For 9 crystals of space group I4mm, the band gaps were calculated with HSE06 using VASP 6.6.1, and the table gives the results. Structures come from a prior relaxation with r2SCAN. No calculation enters the mean atomic mass, which the formula alone fixes.

```
crystal        band gap (eV)  mean atomic mass (u)
AlGaInAs3                0.0                  72.7
Cd4PbSe2S3               0.0                  91.1
Ba2SrCaTi4O12            3.3                  39.3
Pb5Te2SeS2               0.9                 143.4
AlGaInN3                 1.2                  42.3
AlGaInSb3                0.0                  96.1
LaYMgO4                  4.2                  45.2
TiWO5                    1.9                  44.5
AlGaInP3                 0.0                  50.7
```

Where the mean atomic mass is higher, the band gap is usually smaller. The tendency fails for Pb5Te2SeS2 and AlGaInAs3. Although Pb5Te2SeS2 has the higher mean atomic mass, 143.4 u against 72.7 u, its band gap of 0.9 eV is larger than the 0.0 eV of AlGaInAs3. The mean atomic mass barely differs between LaYMgO4 (45.2 u) and TiWO5 (44.5 u), while the band gap does: 4.2 eV against 1.9 eV. Split by whether they contain oxygen, the crystals differ in mean band gap: 3.1 eV for those 3, 0.3 eV for the others.